Calculations with PBE0, performed in VASP, provide the maximum atomic spin moment and gap between filled and empty levels of the 10 point defects in crystals that contain oxygen shown below. The calculations start from structures previously relaxed with PBE.

| crystal | crystal structure | defect | max. spin moment of an atom (μB) | gap between filled and empty levels (eV) |
|---|---|---|---|---|
| Li16Nb2N8O | R-3 | Li vacancy (next to 6 Li, 3 N and 1 O), cell of 26 atoms | 0.223 | 0.000 |
| Sr2CaO3 | P-3m1 | 16.7% N, −2.4% biaxial strain in the (0001) plane | 0.702 | 0.000 |
| La2O3 | P6/mmm | N-doped, cell of 30 atoms | 0.545 | 3.138 |
| LaHO | P4/nmm | 12.5% N | 0.532 | 2.022 |
| Na3BrO | Pm-3m | 25% S | 0.238 | 0.000 |
| ZnCdO2 | P3m1 | Mn-doped, cell of 36 atoms | 4.497 | 1.225 |
| NaNbO3 | R3c | Hf-doped, cell of 30 atoms | 0.169 | 0.566 |
| MgZn2O3 | P6_3mc | N-doped, cell of 36 atoms | 0.567 | 0.000 |
| BaZrO3 | cubic perovskite | 25% Fe | 3.893 | 0.000 |
| ZnCr2O4 | I4_1/amd | H-doped, cell of 28 atoms | 3.422 | 2.098 |

For the crystals listed, the maximum atomic spin moment varies without any clear dependence on the gap between filled and empty levels.